Calculations with PBEsol in VASP provide the defect formation energy, outward shift of the neighbours and density of states near the Fermi level of the 6 point defects in crystals that contain copper compiled below.

```
crystal     crystal structure                                                        defect  defect formation energy (eV)  mean outward shift of neighbours (Å)  DOS within 0.4 eV of the Fermi level (states/eV per atom)
La2CuPdSb4              P-4m2                           La-on-Pd antisite, cell of 32 atoms                          1.36                                  0.28                                                      0.410
NiCu7                   Fm-3m           Ni-on-Cu antisite (next to 12 Cu), cell of 32 atoms                          0.05                                 -0.01                                                      0.394
Ba2CuHgO4              P4/mmm                     O vacancy (6-fold site), cell of 31 atoms                          2.54                                 -0.04                                                      0.158
Mg3CdCu8                P-4m2  Cu-on-Mg antisite (next to 12 Cu and 4 Mg), cell of 24 atoms                          0.86                                 -0.04                                                      0.368
AlCu                   P2_1/m                   Al vacancy (10-fold site), cell of 31 atoms                          0.76                                 -0.06                                                      0.254
AlGaCu           half-Heusler                                  Cu vacancy, cell of 23 atoms                          1.12                                 -0.08                                                      0.312
```

For the majority of entries, a higher density of states near the Fermi level is accompanied by a larger outward shift of the neighbours. The Cu vacancy in AlGaCu and the O vacancy in Ba2CuHgO4 depart from this tendency. The Cu vacancy in AlGaCu has the higher density of states near the Fermi level (0.312 states/eV per atom against 0.158 states/eV per atom), yet its outward shift of the neighbours (-0.08 Å) is smaller than that of the O vacancy in Ba2CuHgO4 (-0.04 Å). The density of states near the Fermi level of the La-on-Pd antisite in La2CuPdSb4, 0.410 states/eV per atom, is the highest density of states near the Fermi level in the set. At the other end lies the O vacancy in Ba2CuHgO4, with 0.158 states/eV per atom.

Defect energies are for neutral defects, with atoms exchanged against the pure elements.